Here we collect the density of states near the Fermi level and mean nearest-neighbour distance of 13 crystals that contain nickel. Every value was calculated with rev-vdW-DF2, using Quantum ESPRESSO.

| crystal | structure | DOS within 0.2 eV of the Fermi level (states/eV per atom) | mean nearest-neighbour distance (Å) |
|---|---|---|---|
| NiHg | CsCl type | 0.60 | 2.7034 |
| InNiSi | I4mm | 0.53 | 2.5489 |
| GaNi | CsCl type | 0.43 | 2.5062 |
| NiAsSe3 | C2/m | 0.59 | 2.4397 |
| NiSe | R3m | 0.55 | 2.3690 |
| NiSe | zinc blende | 1.01 | 2.2944 |
| CrNi2Se4 | P-42m | 1.09 | 2.2796 |
| NiPtS2 | R3m | 0.58 | 2.2481 |
| Ni2SeS | P4mm | 1.17 | 2.2389 |
| NiPb2N2 | I4/mmm | 0.66 | 2.0180 |
| MgNiN2Cl2 | Amm2 | 0.37 | 2.0109 |
| ZnNiN2Cl2 | Amm2 | 0.42 | 1.9912 |
| NiBN2 | P-6m2 | 0.43 | 1.6371 |

Of all the crystals in the table, Ni2SeS has the highest density of states near the Fermi level at 1.17 states/eV per atom, while MgNiN2Cl2 has the lowest density of states near the Fermi level at 0.37 states/eV per atom. Sorting by density of states near the Fermi level leaves the mean nearest-neighbour distance scattered without a clear pattern. The 5 crystals that contain selenium have a mean density of states near the Fermi level of 0.88 states/eV per atom. The others average 0.50 states/eV per atom.